Results for films that contain nitrogen: mean nearest-neighbour distance, work function and surface energy

This table collects the mean nearest-neighbour distance, work function and surface energy of 11 films that contain nitrogen. The values come from PBE calculations carried out in Quantum ESPRESSO 7.5.

| crystal | crystal structure | film | mean nearest-neighbour distance (Å) | work function (eV) | surface energy (J/m²) |
|---|---|---|---|---|---|
| NbWCN(11-20) | P3m1 | 4.4 Å | 2.0861 | 4.12 | 3.2 |
| Ta2NbN3(10-10) | P-62m | 17.7 Å | 2.1925 | 4.45 | 3.1 |
| Ti2CN(11-20) | R-3m | 6.1 Å | 2.0077 | 3.68 | 3.1 |
| ZrHf3N4(11-20) | R-3m | 8.0 Å | 2.1729 | 3.60 | 2.7 |
| Zr2Ti3N5(100) | C2/m | 4.5 Å | 2.0011 | 3.71 | 2.6 |
| Hf3NbN4(100) | C2/m | 10.4 Å | 2.1537 | 4.11 | 2.5 |
| Zr2HfN3(001) | Immm | 19.4 Å | 2.2361 | 2.96 | 2.5 |
| VWN2(100) | Imm2 | 8.5 Å | 2.0594 | 4.46 | 2.5 |
| Zr3N2(0001) | R-3c | 5.2 Å | 2.1079 | 4.44 | 2.3 |
| WMo3N2(100) | Imm2 | 6.3 Å | 2.0799 | 3.95 | 2.0 |
| Ga3AsN2(100) | I-4m2 | 5.3 Å | 2.0343 | 4.16 | 0.9 |

Knowing the surface energy of a crystal in this table says little about its mean nearest-neighbour distance. At the two ends of the range in mean nearest-neighbour distance stand Zr2HfN3(001), with 2.2361 Å, and Zr2Ti3N5(100), with 2.0011 Å.